Calculated density of states near the Fermi level and work function for films with (010) faces

Here are 9 films with (010) faces with their density of states near the Fermi level and work function, calculated with vdW-DF2 using SIESTA. All structures had been relaxed beforehand with PBEsol.

```
crystal        crystal structure    film  DOS within 0.2 eV of the Fermi level (states/eV per atom)  work function (eV)
WMoO5(010)                  Amm2   3.7 Å                                                       0.35                 5.0
NiSi(010)                   Pmmn  11.4 Å                                                       0.34                 4.9
NiPdSi2(010)              Pmn2_1  21.5 Å                                                       0.34                 4.8
TiGe2(010)                  Fddd  10.7 Å                                                       0.54                 4.6
W3Mo2(010)                  Fmmm   6.7 Å                                                       0.89                 4.6
WMo2(010)                   C2/m   8.9 Å                                                       0.91                 4.4
CoNiSiGe(010)             Pmc2_1  11.7 Å                                                       0.36                 4.2
HfTiGe2(010)                Amm2   3.8 Å                                                       1.27                 4.0
TiNbSi2(010)                Immm   4.5 Å                                                       0.58                 3.6
```

Crystals with a larger work function mostly have a lower density of states near the Fermi level, though not in every case. Against this, W3Mo2(010) has a larger work function than CoNiSiGe(010) (4.6 eV against 4.2 eV), while its density of states near the Fermi level is higher: 0.89 states/eV per atom against 0.36 states/eV per atom. Comparing WMo2(010) with TiNbSi2(010) also breaks the pattern. With 4.4 eV, WMo2(010) has the larger work function of the two (against 3.6 eV for TiNbSi2(010)), while its density of states near the Fermi level of 0.91 states/eV per atom is higher than the 0.58 states/eV per atom of TiNbSi2(010). WMoO5(010) has the largest work function in the table, at 5.0 eV, and TiNbSi2(010) the smallest, at 3.6 eV. On average, the work function is 4.1 eV for the 3 crystals that contain titanium and 4.7 eV for the others.